Computed maximum zone-centre phonon frequency without LO shift and transverse speed of sound for crystals of space group P4/mmm

We calculated the maximum zone-centre phonon frequency without LO shift and transverse speed of sound of 14 crystals of space group P4/mmm with PBEsol in the unnamed plane-wave code, and the results are listed below.

```
crystal	max. phonon at Γ, no LO shift (cm⁻¹)	transverse speed of sound (km/s)
AuPd	195.4	1.74
TaAlPt2	311.4	2.03
NbRu	153.9	2.36
Ta2AlCu	309.3	2.42
MgNbPt2	298.3	2.68
Ti2TaRu3	312.6	3.03
Sc3AlCu2	290.7	3.16
AlRu3Mo2	338.2	3.34
Ba2ZrHfO6	728.8	3.73
Ba3ZrSn2O9	714.3	3.75
HfTi2NbN4	645.2	4.62
CoMoSi4	517.5	4.72
ZrVN2	584.9	4.79
Sc3GaN4	679.0	5.49
```

On the whole, crystals with a higher transverse speed of sound also have a higher maximum zone-centre phonon frequency without LO shift, though not every pair follows this. Not all crystals follow this pattern. The transverse speed of sound is higher for ZrVN2 (4.79 km/s) than for Ba2ZrHfO6 (3.73 km/s), whereas the maximum zone-centre phonon frequency without LO shift of ZrVN2 (584.9 cm⁻¹) is lower than that of Ba2ZrHfO6 (728.8 cm⁻¹).

Of all the crystals in the table, Ba2ZrHfO6 has the highest maximum zone-centre phonon frequency without LO shift at 728.8 cm⁻¹, while NbRu has the lowest maximum zone-centre phonon frequency without LO shift at 153.9 cm⁻¹. The mean maximum zone-centre phonon frequency without LO shift is 676.0 cm⁻¹ among the 3 crystals that contain zirconium, compared with 368.3 cm⁻¹ among the rest.